### Density and volume per atom of crystals of space group R-3m that contain oxygen

The density and volume per atom shown here for 10 crystals of space group R-3m that contain oxygen are calculated values. VASP was used, with PBE as the method. The mean atomic mass is not a calculated result but follows from the formula. Densities from PBE are usually slightly too low, since the volumes it gives are slightly larger than the measured ones.

```
crystal   density (g/cm³)  mean atomic mass (u)  volume per atom (Å³)
Zn4O                  6.8                  55.5                  13.6
BaZrO2                4.7                  65.1                  22.9
AlO5                  3.1                  17.8                   9.5
MnO                   5.1                  35.5                  11.5
Bi2Te2O               8.3                 137.8                  27.7
Na2ZrO2               4.0                  33.8                  13.9
CdSb2O2               3.4                  77.6                  37.4
In3O2                 6.5                  75.3                  19.3
Cd2SO                 6.6                  68.2                  17.1
Sb2Te2O3              7.3                  78.1                  17.8
```

In general, the mean atomic mass is higher where the volume per atom is larger. BaZrO2 and Sb2Te2O3 go against this. Although the volume per atom of BaZrO2 (22.9 Å³) is larger than that of Sb2Te2O3 (17.8 Å³), a lower mean atomic mass is obtained for BaZrO2: 65.1 u against 78.1 u. Of all crystals in the table, AlO5 has the smallest volume per atom (9.5 Å³) and CdSb2O2 the largest (37.4 Å³).